### Crystals that contain aluminium: calculated minimum optical phonon frequency, mean nearest-neighbour distance and band gap

The table below lists the minimum optical phonon frequency, mean nearest-neighbour distance and band gap of 15 crystals that contain aluminium, all calculated with PBEsol+D3(BJ) in SIESTA 5.4.2.

| crystal | structure | min. optical phonon at Γ (cm⁻¹) | mean nearest-neighbour distance (Å) | band gap (eV) |
|---|---|---|---|---|
| BaAlSiH | P3m1 | 158 | 2.1326 | 0.5 |
| GaAlSb2 | P-4m2 | 53 | 2.6427 | 0.6 |
| AlInSbP | P-4m2 | 43 | 2.5284 | 0.2 |
| Al3As2P | Imm2 | 89 | 2.3923 | 1.3 |
| AlAs | wurtzite | 64 | 2.4497 | 1.7 |
| Al5As2P3 | I-4m2 | 77 | 2.3900 | 1.3 |
| Al2GaN3 | I-4m2 | 208 | 1.8970 | 3.1 |
| Al2AsP | R3m | 81 | 2.3849 | 1.2 |
| Al2SbAs | R3m | 53 | 2.5071 | 0.6 |
| AlInSbP | Pmm2 | 60 | 2.5050 | 0.4 |
| Al3Sb2As | I-4m2 | 57 | 2.5661 | 1.0 |
| AlBSbP | R3m | 93 | 2.1457 | 0.7 |
| GaAlN2 | R3m | 173 | 1.8991 | 2.8 |
| Al2InN3 | I-4m2 | 151 | 1.9407 | 1.9 |
| AlHgAsSe | R3m | 33 | 2.4614 | 0.5 |

Crystals with a larger mean nearest-neighbour distance mostly had a lower minimum optical phonon frequency. Al3Sb2As did not follow this tendency. Its mean nearest-neighbour distance was larger than that of AlHgAsSe (2.5661 Å against 2.4614 Å), yet its minimum optical phonon frequency was higher, at 57 cm⁻¹ against 33 cm⁻¹.